Calculated density of states near the Fermi level and net spin moment per atom of sheets that contain iron

For 12 sheets that contain iron, the density of states near the Fermi level and net spin moment per atom were calculated with LDA in GPAW. The values are collected in the following table. The crystal structures used in these calculations had previously been relaxed with rev-vdW-DF2.

```
crystal                      form  DOS within 0.2 eV of the Fermi level (states/eV per atom)  net moment per atom (μB)
Fe2AsCl                  4 layers                                                      0.522                     1.151
Fe2AsI               single layer                                                      0.583                     1.211
FeCuCl4              single layer                                                      0.599                     0.833
Ga2FeS4                  2 layers                                                      0.669                     0.525
MnFeP2S6                 2 layers                                                      0.873                     0.789
VFe2Se4              single layer                                                      0.875                     0.823
FeCl2                    3 layers                                                      0.932                     1.333
FeCuI4               single layer                                                      1.010                     0.761
FeClO                single layer                                                      1.211                     1.238
FeBr2     turned 180°, Br over Br                                                      1.242                     1.333
FeI2                 single layer                                                      1.262                     1.331
VFeBr6                   2 layers                                                      1.492                     0.746
```

The density of states near the Fermi level and the net spin moment per atom show no clear relation in this table.